Computed work function, surface energy, band gap and density of states near the Fermi level for a set of films that contain oxygen

Calculations with r2SCAN in VASP 6.6.1 give the work function, surface energy, band gap and density of states near the Fermi level of the 8 films that contain oxygen listed below.

\begin{tabular}{lrrrrrr}
\hline
crystal & crystal structure & film & work function (eV) & surface energy (J/m²) & band gap (eV) & DOS within 0.2 eV of the Fermi level (states/eV per atom) \\
\hline
TaAsO(010) & P2\_1/c & 11.3 Å & 4.585 & 0.9 & 0.0 & 0.2 \\
MoGeO2(11-20) & R-3m & 5.6 Å & 4.289 & 0.9 & 0.0 & 0.3 \\
Ti4CO(110) & I4\_1md & 7.4 Å & 3.330 & 2.8 & 0.0 & 1.1 \\
CsO2(001) & I4/mmm & 7.1 Å & 4.178 & 0.1 & 0.0 & 2.4 \\
TiNbO4(100) & Cmmm & 13.2 Å & 4.764 & 0.8 & 0.0 & 0.4 \\
RuO2(001) & rutile & 6.2 Å & 4.570 & 2.0 & 0.0 & 0.6 \\
Ba2IrO4(100) & I4/mmm & 10.0 Å & 3.179 & 1.1 & 0.0 & 0.6 \\
IrO2(101) & rutile & 10.3 Å & 5.362 & 2.0 & 0.0 & 0.5 \\
\hline
\end{tabular}

The density of states near the Fermi level does not follow the surface energy in any clear way within this set. The surface energy ranges from 0.1 J/m² for CsO2(001) to 2.8 J/m² for Ti4CO(110).